For 17 point defects in crystals that contain oxygen, the defect formation energy, maximum shift of a host atom and maximum gap near the Fermi level were calculated with PBEsol in the unnamed plane-wave code. The results are given in the following table.

<table>
<tr><th>crystal</th><th>crystal structure</th><th>defect</th><th>defect formation energy (eV)</th><th>max. shift of a host atom (Å)</th><th>max. gap near the Fermi level (eV)</th></tr>
<tr><td>Ge2SnO6</td><td>C2</td><td>Ge interstitial, cell of 37 atoms</td><td>1.2</td><td>1.5</td><td>1.657</td></tr>
<tr><td>YTaSi2O8</td><td>I-4m2</td><td>Ta-on-Si antisite (site 2 of 2), cell of 36 atoms</td><td>2.7</td><td>0.2</td><td>3.313</td></tr>
<tr><td>MgO</td><td>wurtzite</td><td>H interstitial, cell of 37 atoms</td><td>2.5</td><td>0.8</td><td>3.228</td></tr>
<tr><td>K2WO4</td><td>C2/m</td><td>O vacancy (site 1 of 3), cell of 27 atoms</td><td>4.9</td><td>0.4</td><td>2.456</td></tr>
<tr><td>ZnO</td><td>P4_2/mnm</td><td>Li interstitial, +3% biaxial strain in the (001) plane, cell of 33 atoms</td><td>-0.7</td><td>0.3</td><td>0.511</td></tr>
<tr><td>ScZnAlO4</td><td>R3m</td><td>O vacancy (next to 1 Al and 3 Zn), −3% biaxial strain in the (0001) plane, cell of 27 atoms</td><td>3.9</td><td>0.3</td><td>2.695</td></tr>
<tr><td>ZrTi3O8</td><td>P2/m</td><td>O vacancy (site 2 of 4), cell of 47 atoms</td><td>4.7</td><td>0.3</td><td>2.227</td></tr>
<tr><td>Zn2BiSbO6</td><td>R-3</td><td>Zn-on-Sb antisite, cell of 40 atoms</td><td>3.9</td><td>0.2</td><td>1.555</td></tr>
<tr><td>MgTa2O6</td><td>Pmn2_1</td><td>Ta vacancy, cell of 35 atoms</td><td>17.9</td><td>0.7</td><td>2.728</td></tr>
<tr><td>ZnAl3GaCdO8</td><td>R3m</td><td>Al vacancy, cell of 27 atoms</td><td>11.6</td><td>0.2</td><td>2.400</td></tr>
<tr><td>MgZn7O8</td><td>Amm2</td><td>O vacancy (site 1 of 5), cell of 31 atoms</td><td>3.8</td><td>0.2</td><td>1.730</td></tr>
<tr><td>Ti3Ag2P6TeO24</td><td>R3</td><td>P vacancy (site 2 of 2), cell of 35 atoms</td><td>12.5</td><td>0.9</td><td>1.337</td></tr>
<tr><td>Na2SO4</td><td>Fddd</td><td>Na interstitial, cell of 43 atoms</td><td>2.9</td><td>0.5</td><td>4.942</td></tr>
<tr><td>Al2GaInO6</td><td>R3</td><td>In-on-Al antisite (site 1 of 2), cell of 40 atoms</td><td>4.7</td><td>0.2</td><td>2.999</td></tr>
<tr><td>Al3GaO6</td><td>Cm</td><td>Al vacancy (site 1 of 3), cell of 29 atoms</td><td>12.8</td><td>0.4</td><td>3.882</td></tr>
<tr><td>SrZrTeO6</td><td>P312</td><td>O vacancy, cell of 26 atoms</td><td>3.0</td><td>0.4</td><td>2.123</td></tr>
<tr><td>NaLiNb2O6</td><td>R3</td><td>Nb-on-Na antisite, cell of 40 atoms</td><td>1.9</td><td>0.4</td><td>2.368</td></tr>
</table>

At 4.942 eV, the maximum gap near the Fermi level of the Na interstitial in Na2SO4 is the largest in this set. That of the Li interstitial in ZnO, at 0.511 eV, is the smallest. The values of defect formation energy do not follow those of maximum gap near the Fermi level in any recognizable pattern here. A mean maximum gap near the Fermi level of 1.778 eV is obtained for the 5 crystals that contain zinc, against 2.772 eV for all others. A close match in maximum gap near the Fermi level does not imply a close match in defect formation energy. The maximum gap near the Fermi level of the O vacancy in ScZnAlO4 is 2.695 eV and that of the Ta vacancy in MgTa2O6 is 2.728 eV, while the corresponding defect formation energies are 3.9 eV and 17.9 eV.